Below are work function and density of states near the Fermi level of 10 films with (11-20) faces. All values were calculated in the unnamed code with r2SCAN. Structures were relaxed beforehand with PBEsol.

\begin{tabular}{lrrrr}
\hline
crystal & crystal structure & film & work function (eV) & DOS within 0.2 eV of the Fermi level (states/eV per atom) \\
\hline
PtBi(11-20) & NiAs type & 8.7 Å & 4.32 & 0.475 \\
Ta2Nb2C3(11-20) & R3m & 4.7 Å & 3.82 & 0.543 \\
CaMgSi2Ge2(11-20) & R3m & 5.8 Å & 3.80 & 0.507 \\
FeCo5(11-20) & P-6m2 & 6.1 Å & 4.43 & 0.764 \\
Zr2Hf2CN3(11-20) & R3m & 8.1 Å & 2.96 & 0.403 \\
TaWMoP3(11-20) & P3m1 & 6.5 Å & 4.43 & 0.823 \\
Zr2CS(11-20) & P6\_3/mmc & 8.5 Å & 3.09 & 0.443 \\
Al6CoNiCu2(11-20) & P3m1 & 4.0 Å & 4.59 & 0.637 \\
HfTaC2(11-20) & R-3m & 6.4 Å & 3.69 & 0.374 \\
TaNb3C4(11-20) & R-3m & 4.7 Å & 3.96 & 0.527 \\
\hline
\end{tabular}

The density of states near the Fermi level is highest for TaWMoP3(11-20) (0.823 states/eV per atom) and lowest for HfTaC2(11-20) (0.374 states/eV per atom). Crystals with a larger work function mostly have a higher density of states near the Fermi level. Compared with Ta2Nb2C3(11-20), PtBi(11-20) has the larger work function (4.32 eV against 3.82 eV), yet its density of states near the Fermi level of 0.475 states/eV per atom is lower than the 0.543 states/eV per atom of Ta2Nb2C3(11-20). The 5 crystals that contain carbon have a mean density of states near the Fermi level of 0.458 states/eV per atom, the others one of 0.641 states/eV per atom.